# Crystals of space group I4mm: calculated band gaps

The following table summarizes calculated band gaps for 10 crystals of space group I4mm. The calculations employed revPBE as implemented in GPAW. All calculations were performed on structures previously relaxed at the PBE level. Unlike the other columns, the mean atomic mass is determined by the formula alone and not by the calculations.

\begin{tabular}{lrr}
\hline
crystal & mean atomic mass (u) & band gap (eV) \\
\hline
ZrTiGe2O6 & 38.03 & 1.772 \\
Li3AgBrCl3 & 39.37 & 2.468 \\
LaYCdO4 & 57.75 & 0.983 \\
Ba4ZrHf2TiO12 & 61.87 & 2.684 \\
ZrTiPb2O6 & 64.95 & 2.308 \\
BaFe2AsP & 70.98 & 0.000 \\
LaCo2SiGe & 71.50 & 0.000 \\
TaVSe5 & 89.54 & 0.000 \\
LaRhGe3 & 91.94 & 0.000 \\
WSiGe & 94.85 & 0.000 \\
\hline
\end{tabular}

In general, the mean atomic mass is lower where the band gap is larger, although the relation is not strict. This tendency is not without exceptions. Although Ba4ZrHf2TiO12 has the larger band gap (2.684 eV against 1.772 eV for ZrTiGe2O6), its mean atomic mass of 61.87 u is higher than that of ZrTiGe2O6, 38.03 u.